# Table of lattice parameter b and lattice parameter a for crystals of space group C222 that contain oxygen

The table lists the lattice parameter b and lattice parameter a of 16 crystals of space group C222 that contain oxygen, calculated with SevenNet-l3i5 in SevenNet 0.13.0.

```
crystal,b (Å),a (Å)
Hf3NbO8,10.5018,5.676
Si2SnO6,9.6337,5.230
HfSi2GeO8,9.3701,5.213
Si2CO6,8.1617,4.948
Sn2CO6,9.0597,5.474
HfSn3O8,10.5049,5.700
Ge2SnO6,9.8829,5.517
ZrHfNb2O8,10.4535,5.699
ZrHfRu2O8,10.4178,5.565
Ti3NbO8,9.6986,5.494
HfSi2O6,9.8896,5.200
Hf2GeO6,10.1493,6.054
Ti2GeO6,9.7886,5.695
ZrHfSi2O8,9.9078,5.318
Si2GeO6,9.1049,5.165
TiSn3O8,10.3098,5.630
```

The lattice parameter a ranges from 4.948 Å for Si2CO6 to 6.054 Å for Hf2GeO6. With some exceptions, the crystals with a larger lattice parameter a are also those with a larger lattice parameter b. An exception is Sn2CO6: its lattice parameter a is larger than that of HfSi2O6 (5.474 Å against 5.200 Å), yet its lattice parameter b is smaller (9.0597 Å against 9.8896 Å). The same deviation occurs for Hf2GeO6 relative to Hf3NbO8. The larger lattice parameter a belongs to Hf2GeO6 (6.054 Å vs. 5.676 Å), but its lattice parameter b is smaller (10.1493 Å vs. 10.5018 Å). Averaged over the 6 crystals that contain silicon, the lattice parameter a is 5.179 Å, while the other crystals give a mean of 5.650 Å.